Change in volume per atom, maximum gap near the Fermi level and distance to the site's neighbours of point defects in crystals that contain indium

The change in volume per atom, maximum gap near the Fermi level and distance to the site's neighbours were calculated for 14 point defects in crystals that contain indium. The method is r2SCAN. The program is VASP.

| crystal | crystal structure | defect | change in volume (%) | max. gap near the Fermi level (eV) | mean distance to neighbours (Å) |
|---|---|---|---|---|---|
| InP | zinc blende | Sn-doped, cell of 32 atoms | 0.961 | 0.867 | 2.6055 |
| InAlSb2 | P3m1 | 11.1% Zn | −1.524 | 0.886 | 2.6369 |
| Al3InSb4 | P-43m | 12.5% Ge | −2.661 | 1.073 | 2.5338 |
| Al2In4Sb3P3 | Cm | 16.7% Ge | 0.395 | 0.426 | 2.6834 |
| GaInN2 | R3m | Se-doped, cell of 28 atoms | 5.744 | 0.309 | 2.4759 |
| Y2Sc5InN8 | C222 | 10% Ti | −1.292 | 0.803 | 2.2023 |
| AlGaIn2O6 | P-6m2 | 16.7% F | 6.596 | 1.538 | 1.9705 |
| Y2Sc2InN5 | R-3m | 20% Se | 12.161 | 0.649 | 2.7152 |
| Ga5In2P7 | Imm2 | 20% Hg | 2.958 | 0.830 | 2.5229 |
| GaInO3 | P6_3/mmc | 16.7% Ge | 1.167 | 1.854 | 1.8828 |
| Sc3InN4 | I4/mmm | 25% C | 2.666 | 0.389 | 2.3078 |
| Ga4InP5 | R3m | 8.33% Zn | −0.383 | 1.601 | 2.3687 |
| ScInO3 | R-3 | 25% Sn | 1.861 | 2.925 | 2.2019 |
| In2O3 | R-3c | 25% Cd | 2.088 | 1.504 | 2.2845 |

The maximum gap near the Fermi level and the change in volume per atom show no clear relation in this table. Among the crystals, 3 contain antimony. On average, their change in volume per atom is −1.263 %. The remaining crystals average 3.139 %.